For 11 films with (11-20) faces, the table reports the electron affinity and ionisation energy. These are calculated values: Quantum ESPRESSO 7.5 was used with PBEsol throughout.

```
crystal             crystal structure                    film  electron affinity (eV)  ionisation energy (eV)
Ga3In2P5(11-20)                   R3m                   4.0 Å                    3.78                     5.5
AlGaSbP(11-20)                      –  8 Å, Sb at the surface                    4.18                     4.2
Al2GaIn2As5(11-20)                R3m                   6.2 Å                    4.84                     5.1
YAlO3(11-20)                     P3m1                   9.9 Å                    2.60                     5.9
Cd2Si2SbP3(11-20)                   –  8 Å, Sb at the surface                    4.42                     4.8
MgHgTeSe(11-20)                   R3m                  11.1 Å                    4.39                     5.4
BiSb(11-20)                       R3m                   8.9 Å                    4.24                     4.4
Al2CS(11-20)                      R3m                   6.8 Å                    4.11                     4.2
Al2Ga3SbAs4(11-20)                R3m                   6.1 Å                    4.93                     5.1
GaTlAsP(11-20)                   P3m1                   8.2 Å                    4.12                     5.1
B2PN(11-20)                         –   7 Å, P at the surface                    4.93                     5.0
```

Knowing the electron affinity of a crystal in this set does not tell you much about its ionisation energy. AlGaSbP(11-20) and GaTlAsP(11-20) have nearly the same electron affinity (4.18 eV and 4.12 eV), but clearly different values of the ionisation energy: 4.2 eV and 5.1 eV. If the table is split into the 4 crystals that contain antimony and the rest, the mean ionisation energy is 4.6 eV for the first group and 5.2 eV for the second.